### Computed density of states near the Fermi level, formation energy, net spin moment per atom and degree of spin polarisation near the Fermi level in crystals that contain iron

In this table you will find 9 crystals that contain iron. I computed their density of states near the Fermi level, formation energy, net spin moment per atom and degree of spin polarisation near the Fermi level with LDA, running VASP.

```
crystal     structure  DOS within 0.2 eV of the Fermi level (states/eV per atom)  formation energy (eV/atom)  net moment per atom (μB)  degree of spin polarisation (%)
La2AlFeO6       Fm-3m                                                        0.4                     -3.2591                      0.10                              100
FeHO2          Pmn2_1                                                        0.5                     -1.5460                      0.25                               99
Fe2Pd4SiGe     P4/mmm                                                        1.0                     -0.2352                      0.68                               67
FeCoIrSi        F-43m                                                        1.3                     -0.2898                      1.04                               66
YFe2CoH6         Amm2                                                        0.6                     -0.2431                      0.20                               57
BaLaFe2O6       Fm-3m                                                        0.4                     -2.5601                      0.61                               54
Fe2PdPt          Pmmm                                                        0.7                     -0.0646                      1.54                               30
Fe3NiB2          Fmm2                                                        1.0                     -0.3665                      0.69                               29
FeHSe2           Pnnm                                                        0.6                     -0.2639                      0.17                                9
```

As a rough rule, the higher the density of states near the Fermi level, the larger the net spin moment per atom, with some exceptions. Not every pair fits. For FeHSe2 and BaLaFe2O6 the density of states near the Fermi level is 0.6 states/eV per atom and 0.4 states/eV per atom, the net spin moment per atom 0.17 μB and 0.61 μB, so FeHSe2 has the smaller net spin moment per atom in spite of its higher density of states near the Fermi level. Of the crystals in the table, Fe2PdPt has the largest net spin moment per atom (1.54 μB) and La2AlFeO6 the smallest (0.10 μB).